### Summary of maximum gap near the Fermi level and defect formation energy across fluorine interstitials

This table holds maximum gap near the Fermi level and defect formation energy of 8 fluorine interstitials, each computed with PBEsol using Quantum ESPRESSO.

```
crystal  crystal structure                                                                     defect  max. gap near the Fermi level (eV)  defect formation energy (eV)
GaN               wurtzite                                           F interstitial, cell of 37 atoms                                1.99                           1.2
SnO2              P4_2/mnm                                           F interstitial, cell of 25 atoms                                0.50                           1.1
MgZnO2               P-6m2                                           F interstitial, cell of 33 atoms                                1.51                          -0.5
S                   P3_121                                           F interstitial, cell of 25 atoms                                1.64                          -1.0
MnNiF4                Cmmm                                           F interstitial, cell of 25 atoms                                0.36                          -1.0
Si2Ge                P-3m1                                           F interstitial, cell of 25 atoms                                0.33                          -1.7
GaAlAs2                R3m                                           F interstitial, cell of 29 atoms                                0.77                          -2.4
VF2                 rutile  F interstitial, +0.5% biaxial strain in the (001) plane, cell of 25 atoms                                0.33                          -3.2
```

As a rule, though not without exceptions, a crystal with a larger maximum gap near the Fermi level also has a higher defect formation energy. The comparison between the F interstitial in S and the F interstitial in SnO2 breaks the pattern. The maximum gap near the Fermi level is 1.64 eV for the F interstitial in S and 0.50 eV for the F interstitial in SnO2, but the defect formation energy of the F interstitial in S, -1.0 eV, is lower than the 1.1 eV found for the F interstitial in SnO2.

For each defect: neutral charge, atoms added or removed via the pure elements.